Here are 17 crystals that contain cadmium. The Debye temperature, volume per atom and maximum zone-centre phonon frequency without LO shift in each row come from PET-OMat-S calculations run in UPET 0.3.1.

```
crystal          structure  elastic Debye temperature (K)  volume per atom (Å³)  max. phonon at Γ, no LO shift (cm⁻¹)
Cd4HgTe5              Imm2                         148.95                36.494                                 143.0
MgCdHgTe3             P3m1                         153.19                35.902                                 243.9
Cd6Te3SeS2            P31m                         168.62                31.691                                 245.3
Cd2TeS               P-4m2                         181.81                30.985                                 220.9
Mg2Cd4Se3S3           P3m1                         217.97                26.969                                 344.6
Mg3Zn2CdSe6           P3m1                         234.55                26.317                                 311.4
CdS            zinc blende                         225.42                26.149                                 216.8
TaGaCd2P4             Pmm2                         216.20                24.054                                 389.4
Be2Cd5S7               R3m                         240.33                22.667                                 613.5
ScCd             CsCl type                         277.79                22.282                                 165.9
CdCuS2                 R3m                         214.50                21.507                                 297.4
CdRhGe3               I4mm                         175.90                19.215                                 220.4
CdGePN                P3m1                         333.34                18.759                                 685.5
CdCoIrSi              P4mm                         346.77                14.045                                 367.6
Mg3CdO4                 Cm                         439.04                13.328                                 532.3
Mn6Cd2CN            P4/mmm                         297.65                12.834                                 568.3
Mg3CdSi2Ge2N8           P1                         664.80                11.815                                 873.8
```

The Debye temperature ranges from 148.95 K for Cd4HgTe5 up to 664.80 K for Mg3CdSi2Ge2N8. Crystals with a larger volume per atom mostly have a lower Debye temperature. Compare Mg3Zn2CdSe6 and CdRhGe3. The volume per atom of Mg3Zn2CdSe6 is larger, 26.317 Å³ against 19.215 Å³, but its Debye temperature is higher: 234.55 K against 175.90 K. The 3 crystals that contain nitrogen have a mean Debye temperature of 431.93 K. The others average 231.50 K.